### Distance to the site's neighbours and change in volume per atom of point defects in crystals that contain tin

The table lists distance to the site's neighbours and change in volume per atom for 15 point defects in crystals that contain tin, calculated with PET-OMat-S+D3(BJ) in UPET 0.3.1.

```
crystal,crystal structure,defect,mean distance to neighbours (Å),change in volume (%)
SnC,P6_3mc,"25% V, +0.8% biaxial strain in the (0001) plane",2.06,-5.273
SnS2,CdI2 type,"16.7% Ga, +1.6% biaxial strain in the (0001) plane",2.51,-4.785
PtSnSe2S2,P3m1,"Al-doped, cell of 24 atoms",2.52,-2.843
Sn2SeS3,Cm,8.33% As,2.70,-2.294
Cu2ZnSnS4,I-42m,"Ga-doped, cell of 32 atoms",2.30,-1.603
Sn4SeS7,P3m1,"P-doped, cell of 36 atoms",2.60,-1.020
SnSiO4,P2,"V-doped, cell of 36 atoms",1.81,-0.864
Si3SnC4,R3m,"In-doped, cell of 32 atoms",2.14,-0.033
Sn2Se3S,P3m1,25% Bi,2.85,0.318
ZnAg2SnS4,I-42m,"Se-doped, cell of 32 atoms",2.58,0.832
HfSnS4,P-3m1,"Se-doped, cell of 24 atoms",2.67,0.911
TiSnPb2O6,R3m,"Sb-doped, cell of 30 atoms",2.11,1.113
MgSnO2,Cm,"F-doped, cell of 32 atoms",2.35,1.926
Hf2Sn2Se5S3,Pm,"Te-doped, cell of 24 atoms",2.89,1.939
Si7SnC8,Cm,"In-doped, cell of 32 atoms",2.14,3.157
```

No pattern connecting distance to the site's neighbours and change in volume per atom emerges from this table. The change in volume per atom ranges from -5.273 % for SnC with 25% V to 3.157 % for In-doped Si7SnC8.